Table of maximum zone-centre phonon frequency without LO shift and formation energy, crystals of two elements

Below are maximum zone-centre phonon frequency without LO shift and formation energy of 10 crystals of two elements. The values come from rev-vdW-DF2 calculations run in VASP 6.6.1.

<table>
<tr><th>crystal</th><th>max. phonon at Γ, no LO shift (cm⁻¹)</th><th>formation energy (eV/atom)</th></tr>
<tr><td>NiI2 (R-3m)</td><td>161</td><td>-0.407</td></tr>
<tr><td>WAs2 (I4/mmm)</td><td>199</td><td>0.222</td></tr>
<tr><td>ReTe2 (P6_3/mmc)</td><td>213</td><td>0.213</td></tr>
<tr><td>ZnCl2 (CdI2 type)</td><td>251</td><td>-1.239</td></tr>
<tr><td>MoSe2 (R3m)</td><td>341</td><td>-0.682</td></tr>
<tr><td>TiS2 (CdI2 type)</td><td>367</td><td>-1.475</td></tr>
<tr><td>BiP5 (Cm)</td><td>423</td><td>0.093</td></tr>
<tr><td>P2S3 (Pnma)</td><td>497</td><td>-0.147</td></tr>
<tr><td>BSb (P6_3/mmc)</td><td>703</td><td>0.880</td></tr>
<tr><td>HfH2 (I4/mmm)</td><td>1401</td><td>-0.513</td></tr>
</table>

The table gives no clear connection between maximum zone-centre phonon frequency without LO shift and formation energy. The highest formation energy in the table belongs to BSb (0.880 eV/atom), the lowest to TiS2 (-1.475 eV/atom).